### Computed formation energies of selected crystals of space group P2_1/m that contain silicon

Here we collect calculated formation energies for 8 crystals of space group P2_1/m that contain silicon. The calculations used r2SCAN and were run in GPAW 26.7.0. Keep in mind that the mean atomic mass is taken from the formula and is not an outcome of the calculations.

\begin{tabular}{lrr}
\hline
crystal & mean atomic mass (u) & formation energy (eV/atom) \\
\hline
Si2GeSb4 & 88 & 0.37 \\
SiGe2P4 & 42 & 0.19 \\
HfTaSiGe & 115 & -0.50 \\
PdPtSi2 & 89 & -0.60 \\
TiIrSi2 & 74 & -0.62 \\
HfTi3Si4 & 54 & -0.80 \\
ZrTi3Si4 & 43 & -0.82 \\
ZrHfSiGe & 93 & -0.85 \\
\hline
\end{tabular}

We see no clear trend connecting the formation energy to the mean atomic mass here. The formation energy is highest for Si2GeSb4 (0.37 eV/atom) and lowest for ZrHfSiGe (-0.85 eV/atom). Si2GeSb4 and PdPtSi2 have nearly the same mean atomic mass (88 u and 89 u) but clearly different formation energies: 0.37 eV/atom and -0.60 eV/atom.